The table lists the calculated ionisation energy, electron affinity and minimum direct gap of 13 sheets that contain oxygen. All values were obtained with r2SCAN in VASP. The structures used here come from a prior relaxation with PBE+D3(BJ).

| crystal | form | ionisation energy (eV) | electron affinity (eV) | minimum direct gap (eV) |
|---|---|---|---|---|
| AlClO | 3 layers | 8.2 | 1.56 | 6.90 |
| ZrP2H2O6 | single layer | 6.9 | 1.97 | 4.90 |
| SnO | single layer | 5.7 | 2.33 | 3.65 |
| Mg2H2O3 | 3 layers | 4.0 | 0.53 | 3.49 |
| CdMoTeO6 | 2 layers | 8.4 | 4.99 | 3.46 |
| PbO | 2 layers | 4.9 | 2.14 | 3.02 |
| TeO2 | single layer | 6.2 | 3.32 | 2.95 |
| TaVO5 | single layer | 9.0 | 6.82 | 2.47 |
| PtO2 | 5 layers | 7.3 | 5.67 | 2.23 |
| WMoO4 | single layer | 6.9 | 5.63 | 1.90 |
| WO2 | 4 layers | 6.5 | 5.28 | 1.71 |
| NiO2 | 4 layers | 8.6 | 7.34 | 1.46 |
| LaBiS2O | 2 layers | 5.3 | 4.46 | 0.84 |

Across the table, the electron affinity mostly decreases as the minimum direct gap increases. The tendency does not hold for TaVO5 compared with LaBiS2O. Although the minimum direct gap of TaVO5 is larger, at 2.47 eV against 0.84 eV, its electron affinity of 6.82 eV is larger than the 4.46 eV of LaBiS2O. The minimum direct gap of Mg2H2O3, 3.49 eV, is close to that of CdMoTeO6, 3.46 eV. Their electron affinities differ clearly: 0.53 eV against 4.99 eV. AlClO shows the largest minimum direct gap in the table, 6.90 eV. The smallest minimum direct gap, 0.84 eV, belongs to LaBiS2O.